This page collects 14 crystals that contain cobalt together with their volume per atom, density and formation energy, which we calculated with MACE-MPA-0 using MACE 0.3.16. The mean atomic mass is not a result of the calculations but follows directly from the chemical formula.

```
crystal             volume per atom (Å³)  mean atomic mass (u)  density (g/cm³)  formation energy (eV/atom)
FeCo3S8 (R-3)                       13.4                  40.8            5.043                      −0.386
CoNi3Si2Ge2 (Pm)                    12.7                  54.6            7.125                      −0.410
Al3CoAu (P3m1)                      15.4                  67.4            7.273                      −0.448
Mn3AlCo4 (Im-3m)                    11.8                  53.4            7.529                      −0.197
CoCu3 (Cmmm)                        11.7                  62.4            8.854                       0.118
Co3Cu (Cmmm)                        11.2                  60.1            8.930                       0.118
Co2PdPtSiGe3 (Pm)                   14.5                  83.2            9.520                      −0.412
CoRu (Cmmm)                         13.0                  80.0           10.220                       0.394
Co3Pd3Mo2 (Pmmm)                    13.5                  86.0           10.572                       0.127
KCo2Hg9 (P6/mmm)                    25.1                 163.5           10.833                       0.148
Hf3CoPd2Ge3 (Amm2)                  16.3                 113.9           11.583                      −0.753
Fe2CoPt (P-6m2)                     13.1                  91.4           11.628                       0.011
Co3Ni2Pt3 (R3m)                     13.1                 109.9           13.891                       0.021
MnCoPt6 (Pmm2)                      15.0                 160.5           17.763                      −0.140
```

KCo2Hg9 shows the largest volume per atom in this set, 25.1 Å³, and Co3Cu the smallest, 11.2 Å³. On the whole, the volume per atom follows the mean atomic mass: where the mean atomic mass is higher, the volume per atom tends to be larger too.

Co3Ni2Pt3 and Al3CoAu break the pattern: Co3Ni2Pt3 has the higher mean atomic mass of the two (109.9 u versus 67.4 u), and still its volume per atom (13.1 Å³) is smaller than that of Al3CoAu (15.4 Å³). A further exception is found in CoCu3 and FeCo3S8, where CoCu3 has the higher mean atomic mass of the two (62.4 u versus 40.8 u) while its volume per atom (11.7 Å³) is smaller than that of FeCo3S8 (13.4 Å³). KCo2Hg9 and MnCoPt6 match closely in mean atomic mass (163.5 u versus 160.5 u) but are well apart in volume per atom, where KCo2Hg9 has 25.1 Å³ and MnCoPt6 has 15.0 Å³.